### Mean nearest-neighbour distance, density and formation energy for a set of crystals that contain titanium

Using VASP with LDA, the mean nearest-neighbour distance, density and formation energy were calculated for 9 crystals that contain titanium, and the table below gives the values. The mean atomic mass in the table is not a result of the calculations but follows from the formula.

```
crystal      structure  mean atomic mass (u)  mean nearest-neighbour distance (Å)  density (g/cm³)  formation energy (eV/atom)
Mg2TiSn3O10         Cm                    38                                 1.97            5.146                       −2.53
TiCoNi2Si2      Pmc2_1                    47                                 2.27            6.666                       −0.67
Sr2TiMnO6       P4/mmm                    37                                 2.04            5.661                       −3.12
ZrHf2TiO8        P-42m                    52                                 1.98            8.337                       −3.83
TiClF         P6_3/mmc                    34                                 2.07            3.086                       −2.13
ZrTiSn2O6         P4mm                    47                                 2.02            6.061                       −2.71
HfTi3Si8          C222                    46                                 2.52            5.372                       −0.64
Ti2TaNbSe8        C2/m                    83                                 2.50            6.745                       −0.87
TiO2            rutile                    27                                 1.93            4.375                       −3.45
```

Among these crystals, the highest formation energy belongs to HfTi3Si8 (−0.64 eV/atom) and the lowest formation energy to ZrHf2TiO8 (−3.83 eV/atom). A tendency can be seen for the formation energy to be higher in crystals whose mean nearest-neighbour distance is larger. Compared with Mg2TiSn3O10, Sr2TiMnO6 has the larger mean nearest-neighbour distance (2.04 Å against 1.97 Å). Even so, its formation energy is lower: −3.12 eV/atom against −2.53 eV/atom. Whether all of these crystals can actually be made is not shown by calculations of this kind, and some of them exist only on paper.